### Computed mean nearest-neighbour distance and electron affinity of films with (010) faces that contain oxygen

The following table holds the mean nearest-neighbour distance and electron affinity of 9 films with (010) faces that contain oxygen. Each value was obtained from an r2SCAN calculation in the unnamed code.

| crystal | crystal structure | film | mean nearest-neighbour distance (Å) | electron affinity (eV) |
|---|---|---|---|---|
| SrCa4O5(010) | C2/m | 3.4 Å | 2.162 | 1.098 |
| PbO2(010) | – | 15 Å, O at the surface | 2.122 | 7.209 |
| HfO2(010) | Pnma | 6.6 Å | 2.088 | 2.900 |
| LuTaO4(010) | Pc | 5.0 Å | 1.948 | 3.273 |
| Li2O(010) | Pnma | 6.2 Å | 1.856 | 0.997 |
| NbAlO4(010) | Pbcn | 16.9 Å | 1.848 | 3.975 |
| TaAlO4(010) | Pbcn | 5.6 Å | 1.796 | 2.788 |
| SrSO3(010) | P2_1/m | 10.5 Å | 1.731 | 1.501 |
| SiO2(010) | Pna2_1 | 10.7 Å | 1.587 | 3.824 |

The mean nearest-neighbour distance and the electron affinity show no clear relation in this table. The mean nearest-neighbour distance hardly separates Li2O(010) (1.856 Å) from NbAlO4(010) (1.848 Å). The electron affinity does, with 0.997 eV against 3.975 eV. The mean nearest-neighbour distance ranges from 1.587 Å for SiO2(010) to 2.162 Å for SrCa4O5(010).